This memo reports mean nearest-neighbour distance and surface energy for 18 films with (010) faces. All values come from PET-MAD-S 1.6+D3(BJ) calculations in UPET 0.3.1.

```
crystal           crystal structure    film  mean nearest-neighbour distance (Å)  surface energy (J/m²)
AlGa3Bi2As2(010)                 Cm   4.3 Å                                2.490                    0.5
In3Sb2P(010)                   Imm2  13.4 Å                                2.640                    0.6
LaNbO4(010)                    C2/c  17.1 Å                                1.957                    1.2
RbInBr4(010)                 P2_1/c   3.6 Å                                2.719                    0.2
SiGeO4(010)                    Cmmm  12.3 Å                                1.787                    1.5
Sb2Te2Se(010)                    Cm   8.4 Å                                2.705                    0.4
AlGaSe3(010)                     Cm   7.6 Å                                2.367                    0.4
YSc2InN4(010)                  C2/m   8.2 Å                                2.165                    2.8
Zn4TeSeS2(010)                   Cm   4.0 Å                                2.309                    0.5
LaAs2(010)                   P2_1/c  13.7 Å                                2.655                    1.0
Cd4HgTe4Se(010)                Imm2  11.4 Å                                2.736                    0.4
Al2GaAs2P(010)                   Cm   8.0 Å                                2.368                    1.0
CdHg4TeSe4(010)                Imm2   4.5 Å                                2.608                    0.3
MgSiN2(010)                  Pna2_1   9.7 Å                                1.784                    2.4
GaAlAs2(010)                     Cm   6.0 Å                                2.423                    0.9
In3AsP2(010)                   Imm2  19.2 Å                                2.548                    0.9
Al2GaInN4(010)                   Cm   4.9 Å                                1.864                    2.2
Zn3SeS2(010)                   Imm2  11.6 Å                                2.305                    0.7
```

YSc2InN4(010) has the highest surface energy in the table, at 2.8 J/m², and RbInBr4(010) the lowest, at 0.2 J/m². The mean nearest-neighbour distance and the surface energy mostly move in opposite directions across the table. One exception is LaAs2(010) compared with AlGaSe3(010). Its mean nearest-neighbour distance is larger (2.655 Å against 2.367 Å), while its surface energy is higher (1.0 J/m² against 0.4 J/m²). The pair of In3AsP2(010) and Zn4TeSeS2(010) likewise runs against the trend. Although In3AsP2(010) has a larger mean nearest-neighbour distance (2.548 Å, against 2.309 Å), its surface energy is higher, at 0.9 J/m² compared with 0.5 J/m² for Zn4TeSeS2(010). Averaged over the 3 crystals that contain nitrogen, the surface energy is 2.5 J/m². The other crystals average 0.7 J/m².